# Formation energy, density and volume per atom across a set of crystals that contain zirconium

Using VASP 6.6.1 with PBEsol, I calculated the formation energy, density and volume per atom of 12 crystals that contain zirconium, as listed below. The mean atomic mass was derived from the formula rather than from the runs. The calculations did not establish that every crystal here can be made. Several are known only on paper.

\begin{tabular}{lrrrr}
\hline
crystal & formation energy (eV/atom) & mean atomic mass (u) & density (g/cm³) & volume per atom (Å³) \\
\hline
KLaZrRuO6 (F-43m) & -2.5117 & 46.6 & 6.0 & 12.802 \\
Na2ZrSe3 (P-1) & -1.2371 & 62.4 & 4.4 & 23.456 \\
ZrPtSn3S7 (I4mm) & -0.4832 & 72.2 & 5.3 & 22.826 \\
ZrHf2TiO8 (Amm2) & -3.4430 & 52.0 & 8.1 & 10.623 \\
Zr4P3N (Pm-3m) & -1.3097 & 59.0 & 5.9 & 16.549 \\
Zr2AuBiO6 (P4/mmm) & -2.1228 & 68.4 & 8.4 & 13.581 \\
ZrTiSi2 (Pmm2) & -0.6023 & 48.8 & 5.1 & 15.848 \\
ZrSi3O8 (C2) & -2.9494 & 25.3 & 2.3 & 17.947 \\
ZrHfV4N6 (C2/m) & -1.3952 & 46.5 & 8.0 & 9.650 \\
ZrAlMoN3 (I4mm) & -1.1545 & 42.7 & 7.0 & 10.105 \\
ZrCoNi5Si6 (Cmm2) & -0.6688 & 47.1 & 6.5 & 11.976 \\
ZrInN2 (P4/nmm) & -0.8381 & 58.5 & 7.9 & 12.262 \\
\hline
\end{tabular}

Zr2AuBiO6 had the highest density in the table (8.4 g/cm³), and ZrSi3O8 had the lowest density (2.3 g/cm³). Crystals with a larger volume per atom mostly had a lower density.

One exception was Zr2AuBiO6: its volume per atom was larger than that of ZrAlMoN3 (13.581 Å³ against 10.105 Å³), yet its density was higher (8.4 g/cm³ against 7.0 g/cm³). Although the volume per atom was larger for Zr2AuBiO6, its density was higher than that of ZrAlMoN3. The mean atomic mass explained this: 68.4 u for Zr2AuBiO6 compared with 42.7 u for ZrAlMoN3. Since density is that mass over the volume per atom, the heavier atoms outweighed the extra volume. Taking only the 3 crystals that contain silicon, I got a mean density of 4.6 g/cm³. The others gave a mean of 6.8 g/cm³.